Calculated band gap, effective electron mass and volume per atom of crystals that contain aluminium

For 6 crystals that contain aluminium, the table gives band gap, effective electron mass and volume per atom. The values come from PBEsol calculations run in VASP 6.6.1. The mean atomic mass follows directly from each formula and is not a result of the calculations.

\begin{tabular}{lrrrr}
\hline
crystal & mean atomic mass (u) & band gap (eV) & electron mass (mₑ) & volume per atom (Å³) \\
\hline
Hf2Al2O7 (C2/m) & 47.5 & 3.43 & 0.505 & 11.956 \\
Sc2AlGa2N5 (R-3m) & 32.6 & 1.08 & 0.389 & 9.916 \\
Y3AlN4 (P3m1) & 43.7 & 1.59 & 0.325 & 15.837 \\
AlIn2B3N6 (Cm) & 31.1 & 1.06 & 0.309 & 10.649 \\
AlGaSe3 (Pmn2\_1) & 66.7 & 0.54 & 0.177 & 25.936 \\
Al2In6AsP7 (P3m1) & 64.7 & 0.94 & 0.085 & 24.407 \\
\hline
\end{tabular}

Of all entries, Hf2Al2O7 has the largest band gap (3.43 eV) and AlGaSe3 the smallest (0.54 eV). On the whole, effective electron mass follows band gap: where the band gap is larger, the effective electron mass tends to be larger. The trend does not hold for Y3AlN4 and Sc2AlGa2N5. Although the band gap of Y3AlN4 is larger (1.59 eV versus 1.08 eV), its effective electron mass is smaller (0.325 mₑ versus 0.389 mₑ).